Crystals of space group Pm: band gaps

Take 15 crystals of space group Pm. Their band gaps, as listed below, were obtained from r2SCAN calculations in VASP. One point on the geometry. The structures come from an earlier relaxation with PBEsol. The mean atomic mass is the exception among the columns. It follows from the formula alone.

| crystal | band gap (eV) | mean atomic mass (u) |
|---|---|---|
| AlIn3As2P2 | 1.0 | 72.90 |
| Fe3Co5 | 0.0 | 57.78 |
| CrSnO5 | 0.6 | 35.81 |
| BaSrAl2As2 | 0.0 | 71.46 |
| GaIn2N3 | 0.3 | 56.90 |
| Ge4TeSeS2 | 0.0 | 70.15 |
| NiPtIr2Ge4 | 0.0 | 116.09 |
| CsNaH2O2 | 3.0 | 31.65 |
| HfTi3Si2Ge2 | 0.0 | 65.44 |
| LiNbAlSbO6 | 3.1 | 34.46 |
| Si5GeN8 | 4.6 | 23.22 |
| NiPdIr2Si2Ge2 | 0.0 | 93.87 |
| AlGaAsP | 1.7 | 50.65 |
| Ni4PdPt3Si8 | 0.0 | 71.94 |
| Rb2Se2SN2O3 | 1.3 | 43.69 |

Put the mean atomic mass next to the band gap. Where the mean atomic mass is higher, the band gap is mostly smaller. Not every pair follows this. For AlIn3As2P2, the mean atomic mass is 72.90 u, above the 57.78 u of Fe3Co5. But the band gap of AlIn3As2P2 is 1.0 eV, which is larger than the 0.0 eV of Fe3Co5. Group the crystals. The 4 that contain oxygen have a mean band gap of 2.0 eV. The remaining ones have a mean of 0.7 eV.